Below are 6 crystals of two elements with their density of states at the Fermi level and Grüneisen parameter. The values were calculated with PBEsol, using VASP 6.6.1.

| crystal | DOS at the Fermi level (states/eV per atom) | Grüneisen parameter at 300 K |
|---|---|---|
| Ta2C (CdI2 type) | 0.2 | 1.4 |
| CoSi2 (fluorite) | 0.3 | 1.7 |
| WMo (Cmmm) | 0.5 | 1.7 |
| YCu5 (P6/mmm) | 0.6 | 1.8 |
| TaMo (Cmmm) | 0.7 | 1.7 |
| MgSc (CsCl type) | 1.3 | 1.3 |

Of the crystals in the table, YCu5 has the largest Grüneisen parameter, 1.8, and MgSc the smallest Grüneisen parameter, 1.3. For this set, the Grüneisen parameter and the density of states at the Fermi level appear unrelated.